Here we look at 8 crystals with the rock-salt structure. The table shows their density and volume per atom. We calculated these values with r2SCAN+SOC, using the unnamed code. The average atomic mass is given for reference. It follows from the formula of each crystal.

```
crystal	density (g/cm³)	mean atomic mass (u)	volume per atom (Å³)
PbTe	8.0	167.40	34.742
PbSe	8.1	143.09	29.298
ScBi	7.8	126.97	27.005
InSe	6.4	96.90	25.259
HfC	12.7	95.25	12.459
ScSb	5.4	83.36	25.431
CdS	5.9	72.23	20.262
ScAs	4.9	59.94	20.507
```

The mean atomic mass and the density tend to move together. Where the mean atomic mass is higher, the density is usually higher too. A few crystals may not follow this. Take PbTe and HfC as a counterexample. Their mean atomic mass values are 167.40 u and 95.25 u. Their density values are 8.0 g/cm³ and 12.7 g/cm³. So PbTe has the higher mean atomic mass, but its density is lower. Why is PbTe less dense than HfC? Its atoms are heavier, so that is not the answer. The answer is space. Each atom of PbTe has 34.742 Å³, while each atom of HfC has 12.459 Å³. Density is mean atomic mass over volume per atom, and here the volume wins. Consider ScAs 4.9 g/cm³, ScSb 5.4 g/cm³, ScBi 7.8 g/cm³. From one crystal to the next, one element is replaced by the next heavier one in its group. Each time, the density increases. Now split the table into two groups. 3 crystals contain scandium. Their mean density is 6.0 g/cm³. The remaining crystals have a mean density of 8.2 g/cm³.